Band gap, ionisation energy and electron affinity of selected films with (010) faces that contain oxygen

The following table summarizes calculated band gap, ionisation energy and electron affinity for 8 films with (010) faces that contain oxygen. The calculations employed HSE03 as implemented in VASP. The crystal structures entering these calculations had been optimized with PBE.

```
crystal       crystal structure    film  band gap (eV)  ionisation energy (eV)  electron affinity (eV)
HfO2(010)                P2_1/c  10.4 Å            2.7                   4.527                   1.797
ZrHfO4(010)                Pmmn   5.4 Å            3.8                   5.724                   1.940
TeO2(010)            P2_12_12_1   5.1 Å            4.0                   6.643                   2.612
SiGeN2O(010)                 Cm   9.0 Å            2.8                   7.294                   4.471
ZrTiO4(010)            P2_12_12  12.8 Å            4.0                   7.510                   3.509
TiGeO4(010)                Cmmm  16.3 Å            2.3                   8.577                   6.237
TiO2(010)                  Pnma   5.7 Å            4.7                   8.747                   4.090
SiO2(010)                Pna2_1  14.3 Å            5.2                   9.121                   3.963
```

Among the crystals considered, TiGeO4(010) has the largest electron affinity (6.237 eV), while HfO2(010) has the smallest (1.797 eV). A larger electron affinity is, for the most part, accompanied by a higher ionisation energy. This tendency is not without exceptions. Although SiGeN2O(010) has the larger electron affinity (4.471 eV against 3.963 eV for SiO2(010)), its ionisation energy of 7.294 eV is lower than that of SiO2(010), 9.121 eV. For the 3 entries that contain titanium, the mean electron affinity amounts to 4.612 eV, as against 2.957 eV for the rest.